### Calculated surface energy, mean nearest-neighbour distance and ionisation energy of films that contain oxygen

Here we collect 9 films that contain oxygen together with their surface energy, mean nearest-neighbour distance and ionisation energy. Every value was calculated with PBE, using VASP 6.6.1.

```
crystal         crystal structure    film  surface energy (J/m²)  mean nearest-neighbour distance (Å)  ionisation energy (eV)
Ge2N2O(010)                Cmc2_1  11.7 Å                   1.44                                 1.79                     6.6
LaNbSi2O8(100)              I-4m2   7.0 Å                   0.38                                 1.74                     7.1
SiO2(001)                  rutile   4.0 Å                   2.84                                 1.67                     7.0
LuYO3(11-20)                 P3m1   7.2 Å                   1.38                                 2.14                     4.5
ScGaO3(11-20)                 R-3   7.8 Å                   1.23                                 1.95                     6.6
ZrTiO4(100)                  C2/m  15.4 Å                   1.04                                 1.98                     6.0
TaNO(001)                  P2_1/c   5.2 Å                   1.33                                 1.93                     6.4
LiTaO3(0001)                  R-3   9.7 Å                   0.20                                 1.95                     6.7
SiGeO4(100)                  Cmmm  12.3 Å                   0.97                                 1.78                     8.0
```

If we compare two crystals, the one with the higher ionisation energy will in most cases have the smaller mean nearest-neighbour distance. SiGeO4(100) and SiO2(001) go against the tendency. Although the ionisation energy of SiGeO4(100) is higher (8.0 eV versus 7.0 eV), its mean nearest-neighbour distance is larger than that of SiO2(001) (1.78 Å versus 1.67 Å). Of all the crystals in the table, LuYO3(11-20) has the largest mean nearest-neighbour distance, 2.14 Å, and SiO2(001) the smallest, 1.67 Å.